The table lists 15 crystals that contain lanthanum together with their density of states near the Fermi level, shear modulus, formation energy and band gap. All values were calculated with PBEsol in the unnamed plane-wave code.

| crystal | DOS within 0.2 eV of the Fermi level (states/eV per atom) | shear modulus (GPa) | formation energy (eV/atom) | band gap (eV) |
|---|---|---|---|---|
| LaPt2SiGe (Pmm2) | 0.5 | 44.64 | −1.08 | 0.0 |
| LaCuAuGe2 (I-4m2) | 0.3 | 42.06 | −0.62 | 0.0 |
| La2CoCuO6 (R-3) | 0.6 | 54.42 | −2.22 | 0.0 |
| LaPt2 (cubic Laves) | 0.4 | 72.29 | −1.07 | 0.0 |
| LaGa3Rh (I4mm) | 0.6 | 30.82 | −0.71 | 0.0 |
| LaMnAs (P4/nmm) | 0.7 | 26.69 | −0.70 | 0.0 |
| LaCrPO (P4/nmm) | 0.4 | 49.01 | −1.90 | 0.0 |
| LaHfN2 (R-3m) | 0.3 | 126.66 | −1.71 | 0.0 |
| Ba3LaBi2 (Immm) | 1.1 | 15.04 | −0.77 | 0.0 |
| LaZrN2 (R-3m) | 0.3 | 123.13 | −1.70 | 0.0 |
| LaRh2 (cubic Laves) | 0.5 | 51.03 | −0.67 | 0.0 |
| La2CuAu (P4/mmm) | 1.0 | 19.59 | −0.40 | 0.0 |
| La2BiTe (I4_1/amd) | 0.5 | 28.88 | −1.35 | 0.0 |
| LaCd2Ru2B (P4/mmm) | 0.7 | 63.52 | −0.14 | 0.0 |
| La2SiGe (Amm2) | 0.9 | 40.11 | −0.81 | 0.0 |

Next we compare the shear modulus with the density of states near the Fermi level. Crystals with a higher shear modulus mostly have a lower density of states near the Fermi level. An exception to the trend: LaCd2Ru2B has a higher shear modulus than LaCuAuGe2 (63.52 GPa against 42.06 GPa), but a higher density of states near the Fermi level (0.7 states/eV per atom against 0.3 states/eV per atom). Likewise, La2CoCuO6 does not follow the tendency when set beside LaPt2SiGe. Its shear modulus of 54.42 GPa is higher than the 44.64 GPa of LaPt2SiGe. Its density of states near the Fermi level of 0.6 states/eV per atom is nevertheless higher than the 0.5 states/eV per atom of LaPt2SiGe.